# Calculated mean nearest-neighbour distance and formation energy of crystals of two elements

Here we look at 10 crystals of two elements. Their mean nearest-neighbour distance and formation energy were calculated in UPET with PET-OMat-S, and the table below shows the results. The mean atomic mass in the table is not a result of the calculations, since it follows directly from the chemical formula.

| crystal | mean nearest-neighbour distance (Å) | mean atomic mass (u) | formation energy (eV/atom) |
|---|---|---|---|
| MgSc (CsCl type) | 3.115 | 34.6 | −0.04 |
| SrAl2 (P6/mmm) | 2.932 | 47.2 | −0.22 |
| MnHg (CsCl type) | 2.885 | 127.8 | 0.31 |
| LaSi (Pnma) | 2.830 | 83.5 | −0.75 |
| NbW (I4_1/amd) | 2.810 | 138.4 | −0.02 |
| SiSn (I-4m2) | 2.794 | 73.4 | 0.39 |
| ZrNi (CsCl type) | 2.776 | 75.0 | −0.36 |
| MgCu (CsCl type) | 2.721 | 43.9 | −0.09 |
| ScGe (Cmcm) | 2.708 | 58.8 | −0.83 |
| CrMo2 (I4/mmm) | 2.636 | 81.3 | 0.07 |

For this set of crystals, the formation energy neither rises nor falls in any recognisable way with the mean nearest-neighbour distance. The mean nearest-neighbour distance ranges from 2.636 Å for CrMo2 up to 3.115 Å for MgSc. With mean nearest-neighbour distances of 2.794 Å and 2.776 Å, SiSn and ZrNi are practically alike in this respect, but their formation energies of 0.39 eV/atom and −0.36 eV/atom are clearly apart.